Below are 10 crystals that contain hafnium. Their volume per atom and formation energy come from calculations with PBE in VASP.

```
crystal	structure	volume per atom (Å³)	formation energy (eV/atom)
ZrHf3P3C	Amm2	16.8	-1.16
Hf2GeO6	Immm	10.5	-2.59
ZrHfN	Pmn2_1	15.8	-1.26
Ba4Hf5PbO15	P4/mmm	14.7	-3.24
HfCrAl	Pm	16.2	-0.25
SrHfSb2Te2	P4mm	28.9	-0.73
KHf2BiSe6	P4/mmm	28.4	-0.81
Hf3RuN2	Cc	14.2	-0.94
HfGeO4	P4/mmm	10.3	-2.13
Li2HfF6	P-31m	11.4	-3.48
```

Crystals with a larger volume per atom mostly have a higher formation energy as well. This is a trend, not a strict rule. An exception is ZrHfN. Its volume per atom is larger than that of Hf3RuN2, at 15.8 Å³ against 14.2 Å³. Its formation energy is lower, though, at −1.26 eV/atom against −0.94 eV/atom. The largest volume per atom belongs to SrHfSb2Te2, with 28.9 Å³. The smallest volume per atom belongs to HfGeO4, with 10.3 Å³.